Crystals that contain indium and their calculated band gap and lattice thermal conductivity at 300 K

The following data cover 11 crystals that contain indium. For each crystal they give the band gap and lattice thermal conductivity at 300 K, calculated with r2SCAN in the unnamed code.

```
crystal	structure	band gap (eV)	lattice thermal conductivity at 300 K (W/(m K))
In2CdO4	spinel	1.6	16.5
Al5InSb6	P3m1	1.0	21.6
Ga2In5Sb7	R3m	0.0	10.0
Ga2In5P7	R3m	1.0	29.3
Al2Ga2InAs5	Imm2	1.2	20.8
Ga4In3As7	R3m	0.2	16.1
InCuTe2	I-42d	0.4	7.9
In6SbP5	P3m1	0.0	17.1
AlGa2In2Sb5	R3m	0.0	13.2
Ga2In2Sb3As	Pmm2	0.0	11.8
Al2Ga2InN5	Imm2	1.9	79.4
```

Crystals with a higher lattice thermal conductivity at 300 K tend to have a larger band gap. In6SbP5 runs against this tendency when compared with InCuTe2. Its lattice thermal conductivity at 300 K is higher, with 17.1 W/(m K) as opposed to 7.9 W/(m K). Its band gap, however, is smaller, with 0.0 eV as opposed to 0.4 eV. Another exception involves Al5InSb6 and In2CdO4. Here Al5InSb6 has a higher lattice thermal conductivity at 300 K, 21.6 W/(m K) versus 16.5 W/(m K). Its band gap of 1.0 eV is still smaller than the 1.6 eV of In2CdO4.